**Films that contain mercury: mean nearest-neighbour distance and band gap**

Here is a table of 19 films that contain mercury with their mean nearest-neighbour distance and band gap, all calculated with PBEsol in VASP.

```
crystal	crystal structure	film	mean nearest-neighbour distance (Å)	band gap (eV)
Be3HgSe2S2(11-20)	R3m	3.6 Å	2.12	2.6
Cd2HgF6(100)	Immm	3.8 Å	2.26	2.5
ZnHgS2(11-20)	P3m1	3.9 Å	2.30	2.2
HgS(10-10)	P6_3mc	3.6 Å	2.36	0.8
HgP2(11-20)	P6_3/mmc	6.6 Å	2.37	0.0
HgPbS2(11-20)	R3m	4.1 Å	2.43	1.8
Cd4HgS5(11-20)	R3m	8.3 Å	2.47	1.4
CdHgS2(11-20)	–	8 Å, S at the surface	2.48	1.4
MgHg2Te2S(11-20)	P3m1	8.9 Å	2.59	1.1
Mg3HgTe3S(11-20)	P3m1	4.5 Å	2.60	2.4
HgSe(10-10)	wurtzite	11.3 Å	2.61	0.3
MgZnHgTe3(100)	Imm2	6.7 Å	2.69	1.3
Mg2ZnHg2Te5(010)	Cm	6.8 Å	2.70	1.4
HgTe(10-10)	P3_121	10.4 Å	2.74	0.3
MgHgTe2(11-20)	R3m	9.2 Å	2.76	1.3
LiZn2Hg(0001)	–	7 Å, Zn at the surface	2.77	0.0
MgHg2(110)	I4/mmm	10.8 Å	2.92	0.0
YHg(110)	CsCl type	15.6 Å	3.14	0.0
KHg2(110)	Imma	10.8 Å	3.16	0.0
```

Crystals with a larger band gap tend to have a smaller mean nearest-neighbour distance, though this is a tendency rather than a strict rule. The trend does not hold everywhere. Mg2ZnHg2Te5(010) has a larger band gap than HgP2(11-20) (1.4 eV vs. 0.0 eV), and still its mean nearest-neighbour distance (2.70 Å) is larger than that of HgP2(11-20) (2.37 Å). Looking at the mean nearest-neighbour distance, the range runs from 2.12 Å for Be3HgSe2S2(11-20) up to 3.16 Å for KHg2(110).